Crystals that contain tellurium: effective electron mass and extinction coefficient at 589 nm from calculations

What you see in the table are the effective electron mass and extinction coefficient at 589 nm of 8 crystals that contain tellurium, calculated with PBEsol using GPAW.

```
crystal	structure	electron mass (mₑ)	extinction coefficient at 589 nm
TeO2	P4_12_12	0.885	0.00
CuTeCN	P6_3mc	0.649	0.27
Bi2TeO6	Cmce	0.455	0.07
Ga2TeS2	I4_1md	0.371	0.05
Al2TeS2	I4_1md	0.366	0.00
AlGaTeSeS	Cc	0.361	0.13
Al3GaTe2Se2S2	P1	0.347	0.09
AlGaTeS2	Imm2	0.344	0.06
```

The extinction coefficient at 589 nm and the effective electron mass seem unrelated for these crystals, at least in any way the table makes clear.